The table lists the density of states near the Fermi level, maximum shift of a host atom, outward shift of the neighbours and defect formation energy of 11 nickel vacancies in crystals that contain silicon. All values were calculated with PBE in the unnamed plane-wave code.

```
crystal      crystal structure                                                            defect  DOS within 0.4 eV of the Fermi level (states/eV per atom)  max. shift of a host atom (Å)  mean outward shift of neighbours (Å)  defect formation energy (eV)
Ni3W2Si               P6_3/mmc                                      Ni vacancy, cell of 35 atoms                                                       0.96                           0.12                                -0.090                           1.8
LaNiSi                  I4_1md                                      Ni vacancy, cell of 29 atoms                                                       0.81                           0.16                                 0.160                           1.4
Co2Ni2SiGe                  Pm  Ni vacancy (next to 5 Co, 3 Ge, 3 Ni and 2 Si), cell of 23 atoms                                                       0.76                           0.17                                -0.024                           1.2
NiPtSi                    P3m1                       Ni vacancy (13-fold site), cell of 23 atoms                                                       0.37                           0.06                                -0.001                           0.9
Ni2SiGe                 P2_1/m                        Ni vacancy (site 1 of 2), cell of 31 atoms                                                       0.33                           0.13                                -0.040                           1.6
Co2Ni3PtSi6                 Pm                        Ni vacancy (site 2 of 3), cell of 23 atoms                                                       0.32                           0.06                                -0.035                           1.8
Ni3PtSi4                    Pm                        Ni vacancy (site 3 of 3), cell of 31 atoms                                                       0.31                           0.13                                -0.033                           1.8
NiPdSi2                 Pmn2_1                                      Ni vacancy, cell of 31 atoms                                                       0.30                           0.13                                -0.031                           1.9
NiSi                      Pnma                                      Ni vacancy, cell of 31 atoms                                                       0.30                           0.16                                -0.048                           2.0
CoNi4Si10                 Immm                        Ni vacancy (site 1 of 2), cell of 29 atoms                                                       0.28                           0.15                                -0.114                           2.5
CoNi3Si8                  R-3m                        Ni vacancy (site 1 of 2), cell of 35 atoms                                                       0.27                           0.15                                -0.118                           2.5
```

The outward shift of the neighbours and the defect formation energy tend to move in opposite directions. A larger outward shift of the neighbours mostly goes with a lower defect formation energy. One exception is the Ni vacancy in NiPdSi2. It has a larger outward shift of the neighbours than the Ni vacancy in Ni2SiGe (-0.031 Å against -0.040 Å), but a higher defect formation energy (1.9 eV against 1.6 eV). The outward shift of the neighbours ranges from -0.118 Å for the Ni vacancy in CoNi3Si8 to 0.160 Å for the Ni vacancy in LaNiSi.

The defects are neutral. Their energies are for atoms exchanged with the pure elements.